Table of density of states near the Fermi level, net spin moment per atom and work function for films that contain iron

The table lists 13 films that contain iron with their density of states near the Fermi level, net spin moment per atom and work function. All values were calculated with PBEsol in SIESTA 5.4.2.

```
crystal          crystal structure                     film  DOS within 0.2 eV of the Fermi level (states/eV per atom)  net moment per atom (μB)  work function (eV)
Sr3Fe2O5(010)                 Immm                    5.7 Å                                                       0.41                       0.7               2.142
RbFe2As2(101)               I4/mmm                    7.2 Å                                                       0.81                       0.7               3.525
MnFeNiPt(11-20)                R3m                    8.0 Å                                                       1.06                       1.8               4.090
VFe(110)                 CsCl type                    8.0 Å                                                       1.02                       0.1               4.252
MnFe2Co(110)                  P4mm                    3.9 Å                                                       1.16                       2.6               4.370
Fe3Ni(111)              Cu3Au type                    4.0 Å                                                       1.08                       2.2               4.670
Ta2FeNiB4(001)                   –   8 Å, Fe at the surface                                                       0.46                       0.1               4.670
Mn2Fe5Si7(110)                   –  14 Å, Mn at the surface                                                       0.49                       0.2               4.688
FeCo2Si(110)               Heusler                    5.9 Å                                                       0.75                       1.2               4.714
GaFe3(111)              Cu3Au type                    6.2 Å                                                       1.11                       1.8               4.781
LiFeO2(001)               I4_1/amd                    4.1 Å                                                       0.33                       1.0               4.857
FeNi3(111)              Cu3Au type                    8.1 Å                                                       0.82                       1.2               4.898
FePd3(111)              Cu3Au type                    6.6 Å                                                       0.89                       1.0               5.021
```

Of all crystals here, FePd3(111) has the largest work function. Its value is 5.021 eV. The smallest work function belongs to Sr3Fe2O5(010), with 2.142 eV. We see no clear link between the net spin moment per atom and the work function in these data.